The table contains 10 crystals that contain boron. For each crystal it shows the mean nearest-neighbour distance and formation energy, calculated with r2SCAN+D3(BJ) in VASP 6.6.1.

```
crystal     structure  mean nearest-neighbour distance (Å)  formation energy (eV/atom)
B6SbN7           Fmm2                                1.484                      −0.729
B6PN5           P-6m2                                1.527                      −0.630
GaB3PN3          Pmm2                                1.546                      −0.457
B6AsN5          P-6m2                                1.562                      −0.231
B7SbN8          P-6m2                                1.602                       0.284
B8P3N5           P3m1                                1.631                      −0.419
B6SbN5          P-6m2                                1.640                       0.680
GaBPN           P-6m2                                1.840                      −0.157
Al2B2P3N         Fmm2                                1.869                      −0.402
BSb       zinc blende                                2.266                       0.311
```

B6SbN5 has the highest formation energy, 0.680 eV/atom. B6SbN7 has the lowest, −0.729 eV/atom. The table shows a tendency for the formation energy to increase with the mean nearest-neighbour distance. Some crystals do not fit this tendency. Compare Al2B2P3N and B7SbN8. Al2B2P3N has the larger mean nearest-neighbour distance, 1.869 Å against 1.602 Å. Its formation energy, however, is lower: −0.402 eV/atom against 0.284 eV/atom. A further exception is B8P3N5 compared with B6AsN5. The mean nearest-neighbour distance of B8P3N5 is larger (1.631 Å versus 1.562 Å), while its formation energy is lower (−0.419 eV/atom versus −0.231 eV/atom). Although B8P3N5 and B6SbN5 are almost equal in mean nearest-neighbour distance (1.631 Å, 1.640 Å), they differ clearly in formation energy (−0.419 eV/atom, 0.680 eV/atom). The series B6PN5 −0.630 eV/atom, B6AsN5 −0.231 eV/atom, B6SbN5 0.680 eV/atom differs in one element only, which moves down a group of the periodic table. Along the series the formation energy increases at every step. Split the table in two groups. The 4 crystals that contain antimony have a mean formation energy of 0.137 eV/atom, and all others have a mean of −0.383 eV/atom.